**Results for films with (11-20) faces: ionisation energy, band gap and electron affinity**

We ran PBEsol calculations in GPAW for 8 films with (11-20) faces. The table gives the resulting ionisation energy, band gap and electron affinity for each of them.

| crystal | crystal structure | film | ionisation energy (eV) | band gap (eV) | electron affinity (eV) |
|---|---|---|---|---|---|
| PbSbAsO6(11-20) | P312 | 5.1 Å | 6.7 | 2.833 | 3.9 |
| ZnHgS2(11-20) | – | 8 Å, S at the surface | 5.9 | 1.422 | 4.5 |
| GaAlN2(11-20) | R3m | 9.4 Å | 5.8 | 2.109 | 3.7 |
| CdTe(11-20) | wurtzite | 9.2 Å | 5.4 | 1.672 | 3.7 |
| SnC(11-20) | wurtzite | 5.3 Å, H-capped | 5.0 | 2.926 | 2.1 |
| Si3Sn(11-20) | R3m | 8.1 Å, H-capped | 4.6 | 1.078 | 3.6 |
| SrCaAl4Si4(11-20) | – | 8 Å, Ca at the surface | 4.0 | 0.460 | 3.6 |
| Mg4InSb(11-20) | R-3m | 4.8 Å | 3.7 | 0.340 | 3.4 |

The electron affinity is largest for ZnHgS2(11-20) (4.5 eV) and smallest for SnC(11-20) (2.1 eV). In most cases, the crystal with the higher ionisation energy also has the larger electron affinity. An exception: SnC(11-20) has an ionisation energy of 5.0 eV and SrCaAl4Si4(11-20) one of 4.0 eV, so the ionisation energy of SnC(11-20) is higher. Even so, the electron affinity of SnC(11-20) (2.1 eV) is smaller than that of SrCaAl4Si4(11-20) (3.6 eV).